**Table of band gaps for crystals of space group C2/c that contain oxygen**

Using CP2K 2026.2 with PBE, we calculated the band gaps for 17 crystals of space group C2/c that contain oxygen. The table shows what came out. The geometries were not relaxed in this step, but earlier with PBEsol. Unlike the other columns, the mean atomic mass is not calculated here but taken from the formula.

\begin{tabular}{lrr}
\hline
crystal & mean atomic mass (u) & band gap (eV) \\
\hline
NaLiV2O6 & 23 & 3.112 \\
SrC2N2O2 & 25 & 5.279 \\
ZnCdSi2O6 & 33 & 2.785 \\
Ca2TeO5 & 36 & 2.495 \\
Li2TaNbO6 & 38 & 3.836 \\
Ge2SnO6 & 40 & 2.141 \\
Li2HfO3 & 40 & 4.581 \\
LiSbO2 & 40 & 1.883 \\
YNbO4 & 41 & 3.616 \\
TaAlO4 & 45 & 3.340 \\
Cu2GeO2 & 46 & 0.890 \\
Sr2TeO5 & 48 & 2.482 \\
ScTaO4 & 48 & 3.743 \\
Ba2TeO5 & 60 & 2.444 \\
LaTaO4 & 64 & 4.018 \\
LuTaO4 & 70 & 4.027 \\
Cu2PbO2 & 73 & 0.363 \\
\hline
\end{tabular}

SrC2N2O2 has the largest band gap here, 5.279 eV, while Cu2PbO2 has the smallest band gap, 0.363 eV. We see no clear link between the mean atomic mass and the band gap among these crystals. With PBE, calculated band gaps tend to come out smaller than the measured values.